All of the numbers in the following table come from calculations with r2SCAN, run in the unnamed plane-wave code. They give the density, volume per atom and minimum direct gap of 8 crystals that contain nitrogen.

```
crystal,structure,density (g/cm³),volume per atom (Å³),minimum direct gap (eV)
Sc3InN4,R-3m,5.4,11.69,2.0
Al2GaInN4,Pmm2,5.2,11.80,2.2
Hf5GeN8,Pm,8.4,15.27,1.8
GaInC3N6,R3c,3.6,12.68,2.5
Ga6AsN5,P31m,6.1,12.86,1.4
La3Ti2N3O4,I-4m2,6.4,13.32,1.4
YSc2Ga2N5,R-3m,5.8,11.19,2.0
Sc3InN4,Pmm2,4.6,13.72,1.9
```

If we sort the table by density, Hf5GeN8 comes out on top with 8.4 g/cm³, and GaInC3N6 sits at the bottom with 3.6 g/cm³. In most cases, the crystal with the larger minimum direct gap of a pair is also the one whose density is lower, so one property tends to fall as the other rises.

We should not expect the rule to hold for every pair. For Sc3InN4 (R-3m) and Sc3InN4 (Pmm2), the minimum direct gap values are 2.0 eV and 1.9 eV, so Sc3InN4 (R-3m) has the larger one, but the density values are 5.4 g/cm³ and 4.6 g/cm³, and the density of Sc3InN4 (R-3m) is higher. The mean density is 4.7 g/cm³ for the 4 crystals that contain indium and 6.7 g/cm³ for the crystals that remain.